We calculated the mean nearest-neighbour distance, surface energy and minimum direct gap of 13 films with (10-11) faces. The method was PBE. The calculations ran in VASP 6.6.1.

| crystal | crystal structure | film | mean nearest-neighbour distance (Å) | surface energy (J/m²) | minimum direct gap (eV) |
|---|---|---|---|---|---|
| Sb(10-11) | R-3m | 3.6 Å | 2.99 | 0.2 | 0.27 |
| Rb2O(10-11) | R-3m | 14.6 Å | 2.73 | 0.2 | 0.35 |
| CaZn2As2(10-11) | P-3m1 | 12.9 Å | 2.59 | 0.7 | 0.75 |
| BaMg2Sb2(10-11) | P-3m1 | 11.2 Å | 2.95 | 0.6 | 0.82 |
| In2O3(10-11) | R-3c | 9.2 Å | 2.09 | 1.3 | 0.88 |
| BaAg2S2(10-11) | P-3m1 | 13.5 Å | 2.65 | 0.5 | 0.92 |
| ZnSnO3(10-11) | R-3 | 8.9 Å | 2.01 | 1.5 | 1.22 |
| Al4C3(10-11) | R-3m | 5.8 Å | 1.94 | 1.5 | 1.69 |
| MgAl2C2(10-11) | P-3m1 | 10.5 Å | 2.08 | 1.4 | 1.77 |
| NaSbO3(10-11) | R-3 | 18.0 Å | 2.06 | 0.9 | 1.77 |
| Ga2O3(10-11) | R-3c | 8.4 Å | 1.87 | 1.2 | 1.78 |
| AlGaO3(10-11) | R-3 | 4.1 Å | 1.85 | 1.1 | 2.48 |
| LiNbO3(10-11) | R-3 | 13.0 Å | 1.90 | 0.6 | 3.70 |

LiNbO3(10-11) has the largest minimum direct gap, with 3.70 eV. Sb(10-11) has the smallest, with 0.27 eV. As a rule, a larger minimum direct gap goes with a smaller mean nearest-neighbour distance in this table. Compare MgAl2C2(10-11) with ZnSnO3(10-11). MgAl2C2(10-11) has a minimum direct gap of 1.77 eV, ZnSnO3(10-11) one of 1.22 eV. Still, MgAl2C2(10-11) has a larger mean nearest-neighbour distance, with 2.08 Å against 2.01 Å.